**Band gaps of crystals that contain barium from calculation**

The following table gives band gaps for 13 crystals that contain barium. The values were obtained with rVV10, as implemented in Quantum ESPRESSO 7.5. The geometries were taken from an earlier relaxation with PBE. The mean atomic mass is derived from the composition and does not depend on the calculations. Some of these crystals exist only on paper, and calculations of this kind do not show which of them can be made.

```
crystal     structure  mean atomic mass (u)  band gap (eV)
Ba2CaWO6         I4/m                 59.46          2.887
BaPtSi          P2_13                120.17          0.000
BaSn2PbO6       I-42m                 67.79          1.109
BaSrZr2O6      P4/mmm                 50.34          3.247
BaC8             Fddd                 25.94          0.000
BaLaAl8          Cmmm                 49.21          0.000
BaPtAs          P2_13                135.78          0.000
BaSrHfTiO6       Pmmm                 54.73          2.338
Ba2CaHf3O9       Amm2                 66.28          3.788
Ba2CaMoO6        I4/m                 50.67          2.176
Ba2CaTeO6        I4/m                 53.83          2.965
BaCl2            Pnma                 69.41          4.956
BaSrAl8          C2/m                 44.08          0.000
```

Averaged over the 7 crystals that contain oxygen, the band gap is 2.644 eV, compared with 0.826 eV for the rest. The band gap does not follow the mean atomic mass in any clear way here.